### Calculated shear modulus, bulk modulus, minimum optical phonon frequency and formation energy: crystals that contain nickel

Here we have 8 crystals that contain nickel, and for each one the table lists the shear modulus, bulk modulus, minimum optical phonon frequency and formation energy, all calculated with PET-OMat-S in UPET 0.3.1.

| crystal | structure | shear modulus (GPa) | bulk modulus (GPa) | min. optical phonon at Γ (cm⁻¹) | formation energy (eV/atom) |
|---|---|---|---|---|---|
| Ni4PdPt3Si8 | Pm | 61 | 163.15 | 66.4 | -0.5388 |
| FeNi2Pt | R3m | 86 | 194.77 | 71.1 | -0.0140 |
| Fe2Ni8PdPt | P2/m | 82 | 170.98 | 79.1 | -0.0647 |
| CaZrNi10 | P6/mmm | 75 | 154.10 | 80.8 | -0.1936 |
| FeNiP | Pm | 79 | 199.56 | 93.7 | -0.4964 |
| NiPtMo2 | Pmmm | 102 | 238.18 | 110.5 | -0.1462 |
| NiRhRu2 | P3m1 | 118 | 250.31 | 114.7 | 0.0457 |
| Fe2Ni3Pd2Ru | Pmm2 | 83 | 144.99 | 119.8 | 0.0499 |

As a rough rule in this table, a higher shear modulus goes along with a higher formation energy, with some exceptions. Take NiPtMo2 and Fe2Ni3Pd2Ru, though. The shear modulus of NiPtMo2 is higher, 102 GPa to 83 GPa, but its formation energy, at -0.1462 eV/atom, is lower than the 0.0499 eV/atom of Fe2Ni3Pd2Ru. Of all the crystals here, Fe2Ni3Pd2Ru gives the highest formation energy, 0.0499 eV/atom, and Ni4PdPt3Si8 the lowest formation energy, -0.5388 eV/atom.

Some of these crystals exist only on paper, and calculations of this kind cannot tell whether all of them can be made.